### Crystals of space group Amm2 that contain oxygen, with calculated volume per atom, formation energy and band gap

For 8 crystals of space group Amm2 that contain oxygen, the volume per atom, formation energy and band gap were calculated with PBE in SIESTA and collected in the table below.

| crystal | volume per atom (Å³) | formation energy (eV/atom) | band gap (eV) |
|---|---|---|---|
| Sr2ZrHfO6 | 14.402 | -3.479 | 3.48 |
| HfTiPb2O6 | 13.814 | -2.556 | 2.34 |
| MoSnO5 | 14.742 | -1.573 | 0.00 |
| LiCuO4 | 9.725 | -0.202 | 0.00 |
| HfWO5 | 14.415 | -2.704 | 0.00 |
| BaCu2PbO4 | 16.084 | -1.305 | 0.00 |
| ReW3O12 | 14.083 | -2.044 | 0.00 |
| Ba2TiRuO6 | 13.144 | -2.542 | 0.00 |

Of the crystals listed, LiCuO4 had the highest formation energy, -0.202 eV/atom, and Sr2ZrHfO6 had the lowest formation energy, -3.479 eV/atom. A larger band gap mostly went together with a lower formation energy. Not every crystal followed this tendency. HfTiPb2O6, with a band gap of 2.34 eV, had a larger band gap than HfWO5 (0.00 eV), yet its formation energy of -2.556 eV/atom was higher than the -2.704 eV/atom of HfWO5.